The following table collects surface energy and mean nearest-neighbour distance for 13 films that contain germanium. These are calculated values, obtained with SevenNet-0+D3(BJ) using SevenNet.

```
crystal            crystal structure    film  surface energy (J/m²)  mean nearest-neighbour distance (Å)
Ca4SiGe(101)                  P4/mmm  12.3 Å                  0.596                               3.0527
TiGeO4(010)                     Cmmm   6.4 Å                  0.864                               1.8542
SiGe2Pb3C6(10-10)               P31m  10.4 Å                  0.892                               2.0211
Mg6SiGe2(100)                   Immm   6.8 Å                  1.011                               2.7144
ZrGeO4(010)                     Cmmm   6.8 Å                  1.081                               1.9200
HfGeO4(100)                     Cmmm   9.8 Å                  1.251                               1.9153
SiGeO4(100)                  P-42_1m   8.5 Å                  1.308                               1.7780
LiGeBO4(100)                     I-4   4.5 Å                  1.431                               1.5771
GeSnO4(001)                   P2_1/c   7.7 Å                  1.554                               1.8955
Si3GeO8(100)                    Cmmm   9.1 Å                  1.634                               1.7555
SiGeN2O(100)                    P2_1   4.8 Å                  1.795                               1.6633
Al2SiGeO7(010)                    Cm  11.8 Å                  1.873                               1.7201
GeO2(001)                     rutile   7.2 Å                  2.269                               1.8412
```

The surface energy ranges from 0.596 J/m² for Ca4SiGe(101) to 2.269 J/m² for GeO2(001). Crystals with a larger mean nearest-neighbour distance tend to have a lower surface energy. The tendency is not without exceptions. Compare GeO2(001) with LiGeBO4(100): the mean nearest-neighbour distance of GeO2(001), 1.8412 Å, is larger than the 1.5771 Å of LiGeBO4(100), and yet the surface energy of GeO2(001), 2.269 J/m², is higher than that of LiGeBO4(100), 1.431 J/m². If we take the 10 crystals that contain oxygen, their mean surface energy is 1.506 J/m². For the remaining crystals it is 0.833 J/m².